## On the density and effective electron mass of crystals of space group Pmmm

For 11 crystals of space group Pmmm, the table gives the density and effective electron mass. The values come from calculations with r2SCAN, carried out in VASP.

```
crystal        density (g/cm³)  electron mass (mₑ)
BaSrHfTiO6                6.86                0.71
YScAl2N4                  4.59                0.29
ZnCd2Br4F2                4.15                0.30
Rb3NaH4                   2.47                0.50
HfGeSn2O8                 7.38                0.28
Cs2CdPbBr3Cl3             4.38                0.34
KNaTaNbO6                 5.65                0.42
Cs2CdPbBr5Cl              4.53                0.35
K3NaH4                    1.47                0.51
Ca3SnSe4                  4.30                0.17
CsSnIBrCl                 4.00                0.09
```

Within this set, knowing the effective electron mass of a crystal says little about its density. The 3 crystals that contain tin have a mean effective electron mass of 0.18 mₑ. The others average 0.43 mₑ.